We calculated the density and mean nearest-neighbour distance for 15 crystals that contain oxygen and collected the results in the table below. The method was r2SCAN, and the program was VASP 6.6.1. The mean atomic mass depended only on the formula, so it was not part of the calculated results.

```json
[
  {"crystal": "Pb2SO (Pmma)", "mean atomic mass (u)": 116, "density (g/cm³)": 8.83, "mean nearest-neighbour distance (Å)": 2.69},
  {"crystal": "Ca4BiAsO (Cmcm)", "mean atomic mass (u)": 66, "density (g/cm³)": 4.41, "mean nearest-neighbour distance (Å)": 2.66},
  {"crystal": "Ca6SiGeO2 (Fm-3m)", "mean atomic mass (u)": 37, "density (g/cm³)": 2.96, "mean nearest-neighbour distance (Å)": 2.55},
  {"crystal": "Lu2Y2SO5 (C2)", "mean atomic mass (u)": 64, "density (g/cm³)": 6.73, "mean nearest-neighbour distance (Å)": 2.23},
  {"crystal": "Ba2GeO4 (I4/mmm)", "mean atomic mass (u)": 59, "density (g/cm³)": 6.57, "mean nearest-neighbour distance (Å)": 2.16},
  {"crystal": "Ba2CaTi3O9 (P-3m1)", "mean atomic mass (u)": 40, "density (g/cm³)": 5.40, "mean nearest-neighbour distance (Å)": 2.14},
  {"crystal": "SrRuO3 (I4/mcm)", "mean atomic mass (u)": 47, "density (g/cm³)": 6.45, "mean nearest-neighbour distance (Å)": 2.10},
  {"crystal": "SrCaTaGaO6 (I-4)", "mean atomic mass (u)": 47, "density (g/cm³)": 6.58, "mean nearest-neighbour distance (Å)": 2.09},
  {"crystal": "RbIO3 (R3m)", "mean atomic mass (u)": 52, "density (g/cm³)": 4.66, "mean nearest-neighbour distance (Å)": 2.07},
  {"crystal": "Sc3In3WO12 (R3)", "mean atomic mass (u)": 45, "density (g/cm³)": 6.27, "mean nearest-neighbour distance (Å)": 2.01},
  {"crystal": "LuGaO3 (P6_3/mmc)", "mean atomic mass (u)": 59, "density (g/cm³)": 8.09, "mean nearest-neighbour distance (Å)": 1.99},
  {"crystal": "La2MgSiO6 (P4/mmm)", "mean atomic mass (u)": 43, "density (g/cm³)": 6.41, "mean nearest-neighbour distance (Å)": 1.98},
  {"crystal": "ScNbO4 (Cmc2_1)", "mean atomic mass (u)": 34, "density (g/cm³)": 4.40, "mean nearest-neighbour distance (Å)": 1.94},
  {"crystal": "GeO2 (C2/m)", "mean atomic mass (u)": 35, "density (g/cm³)": 5.91, "mean nearest-neighbour distance (Å)": 1.89},
  {"crystal": "BaCaGe2H4O8 (I-4)", "mean atomic mass (u)": 28, "density (g/cm³)": 4.10, "mean nearest-neighbour distance (Å)": 1.44}
]
```

As a rule, a higher mean atomic mass went along with a higher density in this table. The rule was a tendency, and it had exceptions. Not all crystals followed this. Compared with SrRuO3, Ca4BiAsO had a higher mean atomic mass, 66 u against 47 u, and still a lower density, 4.41 g/cm³ against 6.45 g/cm³. Ca4BiAsO turned out less dense than SrRuO3 even though its atoms were heavier. This was because the volume per atom of Ca4BiAsO was 24.8 Å³, compared with 12.2 Å³ for SrRuO3. Since density equals mean atomic mass over volume per atom, the larger volume outweighed the higher mass. The density was highest for Pb2SO at 8.83 g/cm³ and lowest for Ca6SiGeO2 at 2.96 g/cm³.